### Survey of formation energy and mean nearest-neighbour distance across crystals that contain mercury

Calculations with revTPSS in VASP provided the formation energy and mean nearest-neighbour distance of 13 crystals that contain mercury, which are presented in the following table.

| crystal | structure | formation energy (eV/atom) | mean nearest-neighbour distance (Å) |
|---|---|---|---|
| Hg2TeSe | P3m1 | -0.1089 | 2.734 |
| HgPb | WC type | -0.0053 | 3.293 |
| Hg4Te3Se | P-43m | -0.1062 | 2.771 |
| Zn2Hg2PbS5 | Imm2 | -0.3611 | 2.449 |
| Zn2Hg2SnS5 | Imm2 | -0.3437 | 2.444 |
| MgZn2Hg2S5 | Imm2 | -0.6073 | 2.399 |
| Hg4TeSe2S | P4/mmm | -0.0268 | 2.747 |
| MgHg3Te4 | P-43m | -0.2901 | 2.825 |
| Zn2CdHg2S5 | Imm2 | -0.4202 | 2.420 |
| HgAs2O6 | P-31m | -1.0312 | 1.918 |
| Hg3PbTe4 | P-43m | -0.0658 | 2.905 |
| HgPb4Te4Se | R3m | -0.3217 | 3.124 |
| Hg3TeSeS | Imm2 | -0.0962 | 2.678 |

HgPb shows the largest mean nearest-neighbour distance in the set, 3.293 Å, while the smallest mean nearest-neighbour distance, 1.918 Å, is found for HgAs2O6. On the whole, a larger mean nearest-neighbour distance is accompanied by a higher formation energy. An exception is HgPb4Te4Se. Its mean nearest-neighbour distance (3.124 Å) is larger than that of Hg4TeSe2S (2.747 Å), yet its formation energy, -0.3217 eV/atom, is lower than the -0.0268 eV/atom of Hg4TeSe2S.

Calculations of this kind do not establish whether all of these crystals can be made, and some of them exist only on paper.